### Calculated work function, mean nearest-neighbour distance and density of states near the Fermi level, films that contain carbon

The table covers 12 films that contain carbon. Their work function, mean nearest-neighbour distance and density of states near the Fermi level were not measured but calculated, using LDA as implemented in SIESTA 5.4.2.

| crystal | crystal structure | film | work function (eV) | mean nearest-neighbour distance (Å) | DOS within 0.2 eV of the Fermi level (states/eV per atom) |
|---|---|---|---|---|---|
| Si3C(11-20) | P3m1 | 11.8 Å | 4.7 | 1.9964 | 0.2 |
| Zr3CN2(010) | Immm | 9.3 Å | 2.6 | 2.1965 | 0.2 |
| HfTaC2(110) | P4/mmm | 4.5 Å | 3.3 | 2.1792 | 0.3 |
| TaC(001) | rock salt | 9.0 Å | 3.7 | 2.1153 | 0.3 |
| Ta2NbCN2(10-10) | – | 9 Å, C at the surface | 4.7 | 2.0419 | 0.4 |
| NbC(110) | zinc blende | 8.6 Å | 4.0 | 2.0302 | 0.4 |
| SiC(10-10) | NiAs type | 7.4 Å | 6.1 | 1.9794 | 0.4 |
| Zr9Si4C2(100) | – | 11 Å, C at the surface | 2.8 | 2.3959 | 0.7 |
| Hf4CN(100) | Cmmm | 7.6 Å | 3.3 | 2.1949 | 0.7 |
| Ta2VCN2(010) | Amm2 | 4.5 Å | 4.0 | 1.9063 | 0.8 |
| NbVC(11-20) | P3m1 | 6.1 Å | 3.3 | 2.0015 | 1.0 |
| Ti2C(11-20) | R-3m | 4.6 Å | 2.9 | 2.0324 | 1.0 |

Where the work function was larger, the mean nearest-neighbour distance was mostly smaller. Not every pair followed it. Ta2NbCN2(10-10) had a larger work function than NbVC(11-20) (4.7 eV against 3.3 eV), but a mean nearest-neighbour distance of 2.0419 Å, which was larger than the 2.0015 Å of NbVC(11-20). The largest mean nearest-neighbour distance in the table belonged to Zr9Si4C2(100) (2.3959 Å), the smallest to Ta2VCN2(010) (1.9063 Å).